Here is what I got for 12 crystals that contain oxygen. The table lists their formation energy, effective electron mass and band gap, all calculated with PBE in VASP.

| crystal | formation energy (eV/atom) | electron mass (mₑ) | band gap (eV) |
|---|---|---|---|
| InAu7O4 (C2/m) | -0.04 | 0.72 | 0.47 |
| MgMnRh4O8 (F-43m) | -1.12 | 0.61 | 0.78 |
| AlGaCu2O4 (P2/m) | -1.69 | 0.54 | 1.28 |
| WO3 (Cmcm) | -2.17 | 0.37 | 1.35 |
| GeSnO3 (C2/c) | -1.45 | 0.40 | 1.39 |
| HfSn3O8 (Cmmm) | -2.10 | 0.26 | 1.62 |
| HfCdO3 (Cm) | -2.44 | 0.34 | 2.05 |
| LiZrTiBiO6 (Cm) | -2.49 | 2.51 | 3.03 |
| Sc3InO6 (R3) | -3.02 | 0.59 | 3.82 |
| BaSrHf2O6 (I-42m) | -3.38 | 0.61 | 3.85 |
| YScSiGeO7 (P1) | -2.89 | 0.54 | 4.51 |
| RbAlSiO4 (P6_3) | -2.79 | 0.46 | 4.53 |

Crystals with a larger band gap mostly have a lower formation energy, though not in every case. One case that doesn't fit is RbAlSiO4 compared with Sc3InO6. The band gap of RbAlSiO4 is 4.53 eV and that of Sc3InO6 is 3.82 eV, but the formation energy of RbAlSiO4 (-2.79 eV/atom) is higher than the -3.02 eV/atom of Sc3InO6. I get the highest formation energy for InAu7O4, -0.04 eV/atom, and the lowest formation energy for BaSrHf2O6, -3.38 eV/atom.